# Results for crystals that contain zinc: formation energy and elastic constant C13

Calculated quantities: formation energy and elastic constant C13. Set: 13 crystals that contain zinc. Method: MACE-MPA-0. Program: MACE 0.3.16.

| crystal | structure | formation energy (eV/atom) | C13 (GPa) |
|---|---|---|---|
| MgZnSe2 | R3m | -0.980 | 30.26 |
| ZnHg3Se2S2 | P3m1 | -0.281 | 31.13 |
| ZnPb3Te4 | R-3m | -0.347 | 32.29 |
| Zn2SeS | P3m1 | -0.756 | 35.01 |
| Zn3Be2Se4S | R3m | -0.721 | 35.11 |
| ZnHg2S3 | P3m1 | -0.327 | 35.82 |
| MnZnTe2 | P-3m1 | -0.173 | 37.25 |
| CaZn10Cd | P6/mmm | -0.065 | 38.90 |
| Zn5Cd2Ni5 | P-3m1 | -0.019 | 62.29 |
| CaZn2Cd3O6 | P3m1 | -1.542 | 75.29 |
| Mg2ZnPt3 | R-3m | -0.666 | 83.05 |
| MgZn4O5 | I-4 | -1.808 | 112.11 |
| ZnSiN2 | P-6m2 | -0.062 | 169.16 |

The values of elastic constant C13 and formation energy in the table are not related in a clear way. The highest elastic constant C13 in the table belongs to ZnSiN2 (169.16 GPa), the lowest to MgZnSe2 (30.26 GPa).